**Table of minimum direct gaps for crystals of space group C2**

Listed here are 12 crystals of space group C2 with their minimum direct gaps. The values come from calculations with HSE06@PBE, run in GPAW. Relaxed structures served as input, obtained beforehand with r2SCAN. Only the formula is needed for the mean atomic mass, which is therefore not a result of the calculations.

| crystal | mean atomic mass (u) | minimum direct gap (eV) |
|---|---|---|
| Si2GeO6 | 24.98 | 6.96 |
| Ga3AsP2O12 | 29.89 | 6.02 |
| SiGe3O8 | 31.16 | 5.77 |
| KLiNb2O6 | 32.78 | 5.69 |
| Si4Se7S | 58.10 | 3.52 |
| TaNbAg2O6 | 58.56 | 3.15 |
| LaYTa2O8 | 59.81 | 6.11 |
| Cs2AlGaS4 | 61.35 | 4.31 |
| SiGeSn2Se4S4 | 65.19 | 2.79 |
| Ge4Se7S | 72.95 | 2.76 |
| AlInHgTe2S2 | 94.53 | 1.51 |
| Al2In3Sb5 | 100.72 | 0.91 |

The minimum direct gap ranges from 0.91 eV for Al2In3Sb5 to 6.96 eV for Si2GeO6. Crystals with a larger minimum direct gap tend to have a lower mean atomic mass. Compared with KLiNb2O6, LaYTa2O8 has a larger minimum direct gap, 6.11 eV against 5.69 eV. Even so, its mean atomic mass of 59.81 u is higher than that of KLiNb2O6, 32.78 u. Likewise, Cs2AlGaS4 has a larger minimum direct gap than TaNbAg2O6 (4.31 eV compared with 3.15 eV), while its mean atomic mass is higher, at 61.35 u against 58.56 u. Among the 6 crystals that contain oxygen, the minimum direct gap averages 5.62 eV. The remaining crystals average 2.63 eV.